**Point defects in crystals that contain indium and their calculated change in volume per atom and distance to the site's neighbours**

Each of the 9 point defects in crystals that contain indium in the table was calculated with GFN1-xTB in tblite 0.8.0, and the rows give the resulting change in volume per atom and distance to the site's neighbours.

```
crystal    crystal structure                                                              defect  change in volume (%)  mean distance to neighbours (Å)
AlGaIn4P6               P3m1                                          Se-doped, cell of 36 atoms                   1.1                             2.59
In4AsP3                 Amm2                                          Sn-doped, cell of 32 atoms                   1.7                             2.77
GaInP2                   R3m  Pb-doped, −1% biaxial strain in the (0001) plane, cell of 32 atoms                   1.1                             2.64
Ga5InBAs7                R3m                                                               5% Be                  −1.6                             2.29
AlGaIn2P4               P3m1                                          Si-doped, cell of 32 atoms                   0.0                             2.32
AlInP2                   R3m                                                            14.3% Sn                  −0.1                             2.59
In3AsP2                I-4m2                                          Te-doped, cell of 30 atoms                   2.4                             2.85
AlIn2AsP2              I-4m2                                           S-doped, cell of 30 atoms                   0.8                             2.61
In5AsP4                  R3m                                                            8.33% Sn                   2.4                             2.77
```

- As a rule, where the change in volume per atom is larger, the distance to the site's neighbours is larger too.
- The tendency does not hold for Se-doped AlGaIn4P6 compared with S-doped AlIn2AsP2. With 1.1 % its change in volume per atom is larger than the 0.8 % of S-doped AlIn2AsP2, while its distance to the site's neighbours of 2.59 Å is smaller than 2.61 Å.
- The 4 crystals that contain gallium have a mean distance to the site's neighbours of 2.46 Å, the others one of 2.72 Å.
- The distance to the site's neighbours spans from 2.29 Å for Ga5InBAs7 with 5% Be to 2.85 Å for Te-doped In3AsP2.